# Computed elastic constant C12, Poisson's ratio and transverse speed of sound for a set of crystals of space group P4mm that contain rhodium

The table below lists the elastic constant C12, Poisson's ratio and transverse speed of sound of 14 crystals of space group P4mm that contain rhodium, as calculated with PBEsol in the unnamed code.

| crystal | C12 (GPa) | Poisson's ratio | transverse speed of sound (km/s) |
|---|---|---|---|
| Al3NiPtRh | 154.8 | 0.35 | 2.7 |
| TiTaRhRu | 154.7 | 0.34 | 2.7 |
| TaCuRhRu | 245.5 | 0.33 | 2.7 |
| TaAl3Rh2 | 166.1 | 0.32 | 2.9 |
| Ti2CuRh | 151.9 | 0.33 | 2.9 |
| TiAlNiRh | 137.1 | 0.35 | 2.9 |
| TiTaAlRh | 79.4 | 0.28 | 3.0 |
| TaAlCoRh | 140.4 | 0.30 | 3.0 |
| Al3NiRhIr | 146.6 | 0.31 | 3.1 |
| TiAlCoRh | 190.9 | 0.34 | 3.1 |
| NbAlRhRu | 151.9 | 0.32 | 3.1 |
| NbAlCoRh | 131.4 | 0.30 | 3.4 |
| PtRhRu2 | 119.6 | 0.26 | 3.5 |
| AlRhRuMo | 105.5 | 0.29 | 3.6 |

For the subset of 3 crystals that contain nickel, the average Poisson's ratio amounts to 0.34, whereas the other crystals average 0.31. The transverse speeds of sound roughly run against the Poisson's ratios, with the lower transverse speeds of sound found mostly among the crystals of higher Poisson's ratio. This does not hold for TiAlCoRh compared with TaAl3Rh2. With a higher Poisson's ratio, 0.34 versus 0.32, TiAlCoRh nonetheless has a higher transverse speed of sound, 3.1 km/s versus 2.9 km/s.